Listed here are the lattice parameter a and density of states near the Fermi level of 6 crystals of space group P-4m2 that contain gold, each value calculated with PBE in Quantum ESPRESSO.

| crystal | a (Å) | DOS within 0.2 eV of the Fermi level (states/eV per atom) |
|---|---|---|
| Fe2Co3Au3 | 3.8159 | 0.82 |
| Na4Tl3Au | 5.1028 | 0.37 |
| InAuP2 | 4.4965 | 0.23 |
| Mn2CuAuAs2 | 3.6138 | 0.46 |
| Co2CuAuAs2 | 3.4717 | 0.83 |
| Fe2Ni3Au3 | 3.7945 | 1.07 |

Where the density of states near the Fermi level is higher, the lattice parameter a tends to be smaller. The tendency does not hold for Fe2Co3Au3 and Mn2CuAuAs2. The density of states near the Fermi level of Fe2Co3Au3 is higher (0.82 states/eV per atom against 0.46 states/eV per atom), but its lattice parameter a (3.8159 Å) is larger than that of Mn2CuAuAs2 (3.6138 Å). In this table the largest lattice parameter a belongs to Na4Tl3Au, with 5.1028 Å, and the smallest lattice parameter a to Co2CuAuAs2, with 3.4717 Å.